### Computed minimum direct gap, density and elastic constant C11 of selected crystals of space group R-3m

For 9 crystals of space group R-3m, the minimum direct gap, density and elastic constant C11 were computed with PBE+D3(BJ), using CP2K. The results are given in the table.

| crystal | minimum direct gap (eV) | density (g/cm³) | C11 (GPa) |
|---|---|---|---|
| Bi2Te3 | 0.237 | 7.8 | 77 |
| ZnPb3S4 | 0.422 | 7.3 | 71 |
| LiSbO2 | 1.100 | 5.2 | 149 |
| AgAsS2 | 1.106 | 5.5 | 139 |
| CsBiO2 | 1.378 | 7.6 | 131 |
| LiAsO2 | 1.568 | 4.5 | 217 |
| RbBiO2 | 1.569 | 7.1 | 133 |
| KBiO2 | 1.666 | 6.6 | 141 |
| BaHgO2 | 2.844 | 6.2 | 60 |

Crystals with a higher density mostly have a lower elastic constant C11, though this is a tendency and not a strict rule. Compare CsBiO2 with BaHgO2. Although CsBiO2 has the higher density (7.6 g/cm³ versus 6.2 g/cm³), its elastic constant C11 of 131 GPa is higher than the 60 GPa of BaHgO2. The series KBiO2 141 GPa, RbBiO2 133 GPa, CsBiO2 131 GPa replaces one element by the next one down its group each time. The elastic constant C11 goes down at each step.